### Results for films that contain niobium: electron affinity and band gap

Using VASP with HSE06, we obtained the electron affinity and band gap of 11 films that contain niobium, listed in the table below. All crystals entered the calculations in structures previously relaxed with PBEsol.

| crystal | crystal structure | film | electron affinity (eV) | band gap (eV) |
|---|---|---|---|---|
| TaNbAs2(010) | Imm2 | 3.4 Å | 4.838 | 0.301 |
| NbAs(100) | I4_1md | 3.4 Å | 4.767 | 0.169 |
| NbBiTe4(110) | Imma | 5.7 Å | 4.459 | 0.414 |
| LiNbS2(11-20) | P6_3/mmc | 8.3 Å | 3.767 | 0.649 |
| TaNbO5(010) | Cm | 9.6 Å | 3.676 | 3.533 |
| NbInO4(001) | P2/c | 10.3 Å | 3.581 | 4.239 |
| YNbO4(010) | P2/c | 10.8 Å | 3.363 | 4.736 |
| ScNbO4(001) | P2/c | 10.1 Å | 3.187 | 4.600 |
| Ba2YNbO6(110) | – | 9 Å, O at the surface | 2.700 | 3.553 |
| HfNb2O6(001) | P4_2/mnm | 4.5 Å | 2.571 | 2.990 |
| LiNbO3(11-20) | R3c | 5.1 Å | 2.389 | 4.995 |

- At the top of the electron affinity range stands TaNbAs2(010) with 4.838 eV. At the bottom stands LiNbO3(11-20) with 2.389 eV.
- Crystals with a larger electron affinity mostly have a smaller band gap.
- Compare NbInO4(001) and HfNb2O6(001): the electron affinity is 3.581 eV for NbInO4(001) and 2.571 eV for HfNb2O6(001), while the band gap is 4.239 eV and 2.990 eV. Against the tendency, the band gap of NbInO4(001) is larger.
- Another exception appears for YNbO4(010) and Ba2YNbO6(110). The electron affinity of YNbO4(010) is larger (3.363 eV against 2.700 eV), while its band gap of 4.736 eV is larger than the 3.553 eV of Ba2YNbO6(110).
- The mean electron affinity is 3.067 eV for the 7 crystals that contain oxygen and 4.458 eV for the remaining ones.